Formation energy and lattice parameter a calculated for crystals of space group P-6m2 that contain tellurium

I calculated the formation energy and lattice parameter a of 13 crystals of space group P-6m2 that contain tellurium with MACE-MPA-0+D3(BJ), using MACE, and collected the results in the following table. The mean atomic mass was not calculated in the runs. It was worked out from the chemical formula.

| crystal | formation energy (eV/atom) | a (Å) | mean atomic mass (u) |
|---|---|---|---|
| InTe | -0.2717 | 4.28 | 121 |
| GaInTe2 | -0.2936 | 4.18 | 110 |
| AlInTe2 | -0.2749 | 4.17 | 99 |
| In2TeSe | -0.3756 | 4.15 | 109 |
| GaTe | -0.3315 | 4.08 | 99 |
| GaInTeSe | -0.3839 | 4.01 | 98 |
| Ga2TeSe | -0.4497 | 3.93 | 87 |
| Al2TeSe | -0.4590 | 3.92 | 65 |
| WMoTe4 | -0.1804 | 3.50 | 132 |
| WTeSe | -0.3123 | 3.39 | 130 |
| MoTeSe | -0.4628 | 3.39 | 101 |
| WMoTe2S2 | -0.5310 | 3.30 | 100 |
| Mo2TeS3 | -0.7627 | 3.23 | 69 |

Crystals with a higher formation energy tended to have a larger lattice parameter a as well. This did not hold for WMoTe4 and In2TeSe. The formation energy of WMoTe4 was higher, -0.1804 eV/atom against -0.3756 eV/atom, yet its lattice parameter a was smaller, 3.50 Å against 4.15 Å. The largest lattice parameter a in the table was found for InTe, at 4.28 Å, while the smallest lattice parameter a was that of Mo2TeS3, at 3.23 Å.